Below are distance to the site's neighbours and gap between filled and empty levels for 15 point defects in crystals that contain silicon. The values come from PBEsol calculations run in the unnamed plane-wave code.

| crystal | crystal structure | defect | mean distance to neighbours (Å) | gap between filled and empty levels (eV) |
|---|---|---|---|---|
| Cu2HgSiTe4 | I-42m | Ge-doped, cell of 40 atoms | 2.6466 | 0.000 |
| Ag2HgSiTe2Se2 | C2 | Zn-doped, cell of 32 atoms | 2.6238 | 0.161 |
| SiS2 | I-42d | Bi-doped, cell of 48 atoms | 2.5877 | 0.030 |
| SiO2 | C2/c | 8.33% Br | 2.5388 | 0.879 |
| SiGe9 | R3m | P-doped, cell of 40 atoms | 2.4444 | 0.000 |
| VCoSi | half-Heusler | 25% Pd | 2.4406 | 0.000 |
| ScSiSe3 | – | Ge-doped, sheet, cell of 40 atoms | 2.3585 | 1.121 |
| Si4Ge3 | R3m | 12.5% P | 2.3225 | 0.000 |
| Si3Ge2SnN8 | C2/m | 12.5% In | 2.1717 | 0.000 |
| SiGe5N8 | Pm | Bi-doped, cell of 28 atoms | 2.1356 | 0.000 |
| SiGe | R-3m | C-doped, cell of 28 atoms | 2.0271 | 0.389 |
| Mg2SiO4 | P-3m1 | Sb-doped, cell of 42 atoms | 1.9988 | 0.171 |
| Si2CO6 | C2 | 25% Sb | 1.9951 | 0.356 |
| TiSi2O6 | C2 | Ag-doped, cell of 36 atoms | 1.9591 | 0.000 |
| ZnSi2SnO7 | C2 | Ge-doped, cell of 33 atoms | 1.7617 | 2.910 |

Here the distance to the site's neighbours varies without a clear connection to the gap between filled and empty levels. Mean gap between filled and empty levels: 0.863 eV for the 5 crystals that contain oxygen, 0.170 eV for the others.